A table of density and mean nearest-neighbour distance for crystals of two elements

Below are the density and mean nearest-neighbour distance of 8 crystals of two elements, obtained from PET-OMat-S calculations in UPET.

\begin{tabular}{lrrr}
\hline
crystal & structure & density (g/cm³) & mean nearest-neighbour distance (Å) \\
\hline
V2O5 & C2/c & 4.049 & 1.740 \\
CaGe2 & Cmmm & 4.343 & 2.708 \\
NiSe & NiAs type & 7.425 & 2.500 \\
TiGe2 & Cmcm & 6.521 & 2.636 \\
Ta3W2 & I4/mmm & 17.471 & 2.794 \\
GeSe2 & Fdd2 & 3.745 & 2.396 \\
Sc2C & CdI2 type & 3.121 & 2.283 \\
Au3Pt4 & R3m & 19.710 & 2.823 \\
\hline
\end{tabular}

The smallest mean nearest-neighbour distance, 1.740 Å, belongs to V2O5, and the largest, 2.823 Å, to Au3Pt4. Ordered by mean nearest-neighbour distance, the crystals fall roughly into the same order of density. One departure from this trend concerns CaGe2 and NiSe. Although the mean nearest-neighbour distance of CaGe2 is larger (2.708 Å versus 2.500 Å), its density is lower (4.343 g/cm³ versus 7.425 g/cm³).